For this report I calculated the net spin moments per atom of 10 crystals that contain nickel with PBEsol, using Quantum ESPRESSO, and the results are collected in the table. For the geometry of each crystal I used structures relaxed earlier with PBE. The column with the mean atomic mass only depends on the formula, so it is not a calculated result.

| crystal | mean atomic mass (u) | net moment per atom (μB) |
|---|---|---|
| Fe2CoNiPt3Rh (Pmm2) | 114.7 | 1.290 |
| MnNi9Pt2 (P4/mmm) | 81.1 | 0.822 |
| Co2NiAg (Pmm2) | 71.1 | 1.050 |
| CrNi6Mo (Pmm2) | 62.5 | 0.197 |
| CrFeNi2P2 (P-62m) | 47.9 | 0.552 |
| VCo2NiSi2 (Pmc2_1) | 47.3 | 0.278 |
| BaSrCoNiO5 (Pmmm) | 47.0 | 0.484 |
| NiO (R-3m) | 37.3 | 0.000 |
| Li3Ni3RuO8 (R-3m) | 28.4 | 0.227 |
| LiNiO2 (R-3m) | 24.4 | 0.250 |

Crystals with a larger net spin moment per atom mostly have a higher mean atomic mass as well, though this is a tendency and not a strict rule. An example that breaks the pattern is BaSrCoNiO5 compared with CrNi6Mo. Its net spin moment per atom (0.484 μB) is larger than that of CrNi6Mo (0.197 μB), and still its mean atomic mass (47.0 u) is lower than the 62.5 u of CrNi6Mo. The comparison of LiNiO2 with NiO breaks the tendency too: LiNiO2 has a larger net spin moment per atom, 0.250 μB rather than 0.000 μB, but a mean atomic mass that is lower, 24.4 u rather than 37.3 u.